Computed band gap, minimum optical phonon frequency, maximum zone-centre phonon frequency without LO shift and volume per atom for crystals that contain chlorine

For 9 crystals that contain chlorine we calculated the band gap, minimum optical phonon frequency, maximum zone-centre phonon frequency without LO shift and volume per atom with rev-vdW-DF2, using CP2K 2026.2. The results are collected in the table below.

| crystal | structure | band gap (eV) | min. optical phonon at Γ (cm⁻¹) | max. phonon at Γ, no LO shift (cm⁻¹) | volume per atom (Å³) |
|---|---|---|---|---|---|
| K2PdCl4 | P4/mmm | 1.125 | 85 | 321 | 28.68 |
| ScNbN2Cl2 | P-6m2 | 0.000 | 60 | 686 | 16.89 |
| SrCaAsCl | Pmmm | 0.000 | 51 | 231 | 28.68 |
| ScInAsCl | R3m | 1.332 | 46 | 364 | 29.73 |
| SrBrCl | Cmmm | 4.587 | −26 | 220 | 36.15 |
| CsRbTlBiCl6 | F-43m | 1.872 | −54 | 262 | 37.34 |
| Cs2GeSnBr2Cl4 | I4/mmm | 0.678 | −71 | 232 | 34.13 |
| Au2ICl | P4mm | 0.000 | −94 | 181 | 26.11 |
| CsGeCl3 | cubic perovskite | 1.015 | −96 | 109 | 29.68 |

In most rows, a larger volume per atom is paired with a larger band gap. Treat this as a tendency, not a rule. Cs2GeSnBr2Cl4 and K2PdCl4 go against this tendency. The volume per atom of Cs2GeSnBr2Cl4 (34.13 Å³) is larger than that of K2PdCl4 (28.68 Å³), yet its band gap (0.678 eV) is smaller than the band gap of K2PdCl4 (1.125 eV).

A reminder for anyone new to these tables: phonon frequencies printed as negative numbers are imaginary frequencies. Their presence tells us that the structure is not stable in this form.